For 19 crystals that contain copper, the minimum optical phonon frequency, transverse speed of sound and Young's modulus below were calculated with PET-OMat-S in UPET.

\begin{tabular}{lrrr}
\hline
crystal & min. optical phonon at Γ (cm⁻¹) & transverse speed of sound (km/s) & Young's modulus (GPa) \\
\hline
NiCuRh (P3m1) & 106.1 & 2.89 & 217 \\
Co7Cu (Cmm2) & 128.1 & 3.04 & 216 \\
NiCuRu2 (Cm) & 119.6 & 2.67 & 205 \\
CoNiCu (Imm2) & 166.0 & 2.89 & 198 \\
CoCu (R-3m) & 126.7 & 2.80 & 185 \\
CuRh (WC type) & 105.8 & 2.57 & 185 \\
Ni2Cu2Ru (I4/mmm) & 92.5 & 2.61 & 177 \\
MnZnAlCu (P4mm) & 58.0 & 2.92 & 146 \\
GaIn2Cu3O6 (C2/m) & 71.3 & 2.71 & 121 \\
AlCuAg (P3m1) & 86.6 & 2.08 & 86 \\
Sc2Ga8Cu (P4/mmm) & 64.9 & 2.23 & 81 \\
SrCu2S2 (I4/mmm) & 77.9 & 2.30 & 73 \\
CuAu2Sn3 (Cm) & 34.4 & 1.58 & 67 \\
CuAg3Sn2 (Immm) & 55.3 & 1.61 & 61 \\
ScCuTeS (Pmm2) & 86.6 & 2.10 & 55 \\
InCu2Ag (P-3m1) & 60.1 & 1.48 & 53 \\
HfCoCu2Se4 (I-42m) & 50.1 & 1.48 & 38 \\
MgCu4SeS4 (R3m) & 28.1 & 1.78 & 38 \\
La2CuPd (P4/mmm) & 41.1 & 1.27 & 34 \\
\hline
\end{tabular}

- CoNiCu has the highest minimum optical phonon frequency in the table (166.0 cm⁻¹), and MgCu4SeS4 has the lowest (28.1 cm⁻¹).
- The minimum optical phonon frequency tends to be higher where the Young's modulus is higher.
- Compare MnZnAlCu and ScCuTeS: the Young's modulus is 146 GPa against 55 GPa, the minimum optical phonon frequency 58.0 cm⁻¹ against 86.6 cm⁻¹, so MnZnAlCu combines a higher Young's modulus with a minimum optical phonon frequency that is lower.
- NiCuRh and CoNiCu also deviate. The Young's modulus of NiCuRh is higher (217 GPa against 198 GPa), but its minimum optical phonon frequency, 106.1 cm⁻¹, is lower than the 166.0 cm⁻¹ of CoNiCu.
- The 4 crystals that contain nickel have a mean minimum optical phonon frequency of 121.0 cm⁻¹, the others one of 71.7 cm⁻¹.